Formation energy, band gap, lattice parameter a and density for a set of crystals of space group Fm-3m that contain oxygen

The following table gathers 9 crystals of space group Fm-3m that contain oxygen, together with their formation energy, band gap, lattice parameter a and density as calculated at the r2SCAN+rVV10 level in VASP.

| crystal | formation energy (eV/atom) | band gap (eV) | a (Å) | density (g/cm³) |
|---|---|---|---|---|
| Ba2ZnWO6 | -2.79 | 3.257 | 8.1022 | 7.74 |
| ZrTiPb2O6 | -2.72 | 2.755 | 8.0543 | 8.26 |
| HfTiPb2O6 | -2.78 | 2.796 | 8.0141 | 9.51 |
| TiSnPb2O6 | -2.19 | 3.094 | 7.9768 | 8.86 |
| Mg2Sc6O | -0.73 | 0.000 | 9.0806 | 2.97 |
| Ba2ZrTaO6 | -3.49 | 0.000 | 8.2812 | 7.52 |
| Ba2TiTaO6 | -3.44 | 0.000 | 8.0863 | 7.53 |
| ZnWPb2O6 | -1.86 | 2.874 | 7.9518 | 10.03 |
| Ba2HfTaO6 | -3.52 | 0.000 | 8.2369 | 8.68 |

Crystals with a higher density tend to have a smaller lattice parameter a. You can see an exception in Ba2HfTaO6 and Ba2TiTaO6: Ba2HfTaO6 has the higher density of the two, 8.68 g/cm³ compared with 7.53 g/cm³, and still its lattice parameter a (8.2369 Å) is larger than that of Ba2TiTaO6 (8.0863 Å). A mean lattice parameter a of 7.9992 Å is found for the 4 crystals that contain lead, against 8.3574 Å for all the others.